Crystals of space group Imm2 that contain nitrogen: lattice parameter a and formation energy

Listed below are 13 crystals of space group Imm2 that contain nitrogen together with their lattice parameter a and formation energy, as calculated in VASP at the r2SCAN+D3(BJ) level. Unlike the other columns, the mean atomic mass is fixed by the formula and was not computed.

| crystal | a (Å) | formation energy (eV/atom) | mean atomic mass (u) |
|---|---|---|---|
| AgSe2N | 2.936 | 0.544 | 70 |
| AgS2N | 2.794 | 0.436 | 46 |
| InB3As2N2 | 3.159 | 0.249 | 41 |
| AgNO2 | 3.191 | −0.168 | 38 |
| GaB3As2N2 | 3.080 | 0.093 | 35 |
| AlB3As2N2 | 3.069 | −0.109 | 30 |
| InB3N4 | 2.681 | −0.205 | 25 |
| GaB3N4 | 2.645 | −0.741 | 20 |
| InB7N8 | 2.612 | −0.600 | 19 |
| ScB3N4 | 2.649 | −0.577 | 17 |
| GaB7N8 | 2.578 | −1.001 | 16 |
| ScB7N8 | 2.598 | −0.820 | 15 |
| AlB7N8 | 2.569 | −1.149 | 13 |

There is a tendency, rather than a strict rule, for a higher mean atomic mass to accompany a larger lattice parameter a. One case running against this is AgSe2N, whose mean atomic mass (70 u) exceeds that of AgNO2 (38 u) while its lattice parameter a (2.936 Å) is smaller than that of AgNO2 (3.191 Å). Averaged over the 3 crystals that contain arsenic, the lattice parameter a is 3.103 Å. For the remaining crystals it is 2.725 Å. Consider AlB7N8 2.569 Å, GaB7N8 2.578 Å, InB7N8 2.612 Å. Here a single element moves down its group, and with each step the lattice parameter a becomes larger.